Calculations with PET-MAD-S 1.6 in UPET 0.3.1 gave the volume per atom and density listed here for 15 crystals that contain tantalum. Unlike the other columns, the mean atomic mass was fixed by the formula alone.

```
crystal	structure	mean atomic mass (u)	volume per atom (Å³)	density (g/cm³)
Na4TaSbAs4	I222	69	28.07	4.11
TaAl2	fluorite	78	20.05	6.49
TaNbAs2P2	Cm	81	17.12	7.85
TiTaAl2	P4/mmm	71	16.32	7.19
TaMo3	P4/mmm	117	16.22	12.00
TaNbO5	P2_1/m	51	13.88	6.05
Ta3NbO10	Pm	57	13.84	6.82
TaVO5	P4/nmm	45	13.16	5.62
TaNb3O8	C222	49	11.93	6.81
Zr3Ta2CN4	I4/mmm	70	11.72	9.97
TaNbN2	P321	75	11.47	10.92
ZrTa2N3	C2/m	83	11.19	12.25
TaNbN2	P-62m	75	10.82	11.59
TaVN2	P-6	65	10.51	10.27
TaWMo2N4	Pmm2	77	10.27	12.38
```

A higher density tended to go with a smaller volume per atom. A counterexample was TaNbAs2P2 compared with TaVO5. Its density of 7.85 g/cm³ exceeded the 5.62 g/cm³ of TaVO5, but its volume per atom of 17.12 Å³ was larger than the 13.16 Å³ of TaVO5.

Its atoms being heavier on average (81 u against 45 u), TaNbAs2P2 ended up denser than TaVO5 despite taking more volume per atom. Averaged over the 6 crystals that contain nitrogen, the volume per atom was 11.00 Å³, compared with 16.73 Å³ for the others.